# A table of mean nearest-neighbour distance, minimum optical phonon frequency, maximum zone-centre phonon frequency without LO shift and band gap for crystals with the half-Heusler structure

The mean nearest-neighbour distance, minimum optical phonon frequency, maximum zone-centre phonon frequency without LO shift and band gap of 7 crystals with the half-Heusler structure were calculated with optB88-vdW in SIESTA, and the results are collected in the following table.

\begin{tabular}{lrrrr}
\hline
crystal & mean nearest-neighbour distance (Å) & min. optical phonon at Γ (cm⁻¹) & max. phonon at Γ, no LO shift (cm⁻¹) & band gap (eV) \\
\hline
RuMoSi & 2.52 & 224 & 307 & 0.00 \\
ScRhS & 2.58 & 183 & 243 & 0.00 \\
YPtBi & 2.93 & 115 & 156 & 0.00 \\
CoMoSi & 2.41 & 271 & 315 & 0.00 \\
YNiBi & 2.81 & 150 & 181 & 0.24 \\
NaSrAs & 3.11 & 156 & 178 & 1.34 \\
NaSrP & 3.04 & 173 & 219 & 1.64 \\
\hline
\end{tabular}

As a rule, though not without exceptions, a higher maximum zone-centre phonon frequency without LO shift goes together with a smaller mean nearest-neighbour distance in this table. NaSrAs and YPtBi go against this tendency. NaSrAs has the higher maximum zone-centre phonon frequency without LO shift (178 cm⁻¹ against 156 cm⁻¹), yet its mean nearest-neighbour distance is larger: 3.11 Å against 2.93 Å. Of all the crystals in the table, NaSrAs has the largest mean nearest-neighbour distance, 3.11 Å, and CoMoSi the smallest, 2.41 Å.